The table lists the density and volume per atom of 14 crystals that contain cadmium, as calculated with SevenNet-l3i5 in SevenNet. The column of mean atomic masses is taken from the formulas and does not stem from the calculations.

| crystal | structure | density (g/cm³) | mean atomic mass (u) | volume per atom (Å³) |
|---|---|---|---|---|
| CdCoO3 | cubic perovskite | 6.834 | 43.87 | 10.659 |
| MgTi2CdO6 | R3 | 4.812 | 32.84 | 11.335 |
| Mg3CdF8 | Cmcm | 3.741 | 28.11 | 12.478 |
| HfCd2O4 | Pbam | 8.286 | 66.76 | 13.379 |
| Zn3CdO4 | P3m1 | 5.739 | 46.57 | 13.473 |
| MgZn2Cd2O5 | Cm | 5.444 | 45.99 | 14.028 |
| In2CdSnO6 | P-6m2 | 6.483 | 55.68 | 14.261 |
| ZnCdO2 | Pmn2_1 | 6.006 | 52.45 | 14.500 |
| Sr3CdFe2O6 | C2/m | 5.443 | 48.58 | 14.821 |
| Cd2HgSeS2 | P3m1 | 5.673 | 94.75 | 27.735 |
| RbCd4As3 | R-3m | 5.549 | 94.98 | 28.423 |
| MnCdTe2 | R3m | 5.137 | 105.64 | 34.148 |
| Mg4CdTe5 | R3m | 4.023 | 84.76 | 34.986 |
| MgCdTe2 | P-4m2 | 4.595 | 97.98 | 35.411 |

Of all entries, the volume per atom is largest for MgCdTe2 (35.411 Å³) and smallest for CdCoO3 (10.659 Å³). The volume per atom is mostly larger where the mean atomic mass is higher. Against this trend, the volume per atom of HfCd2O4 (13.379 Å³) is smaller than that of Sr3CdFe2O6 (14.821 Å³), even though the mean atomic mass of HfCd2O4 (66.76 u) is higher than that of Sr3CdFe2O6 (48.58 u). The mean volume per atom amounts to 34.848 Å³ among the 3 crystals that contain tellurium and to 15.917 Å³ among the rest.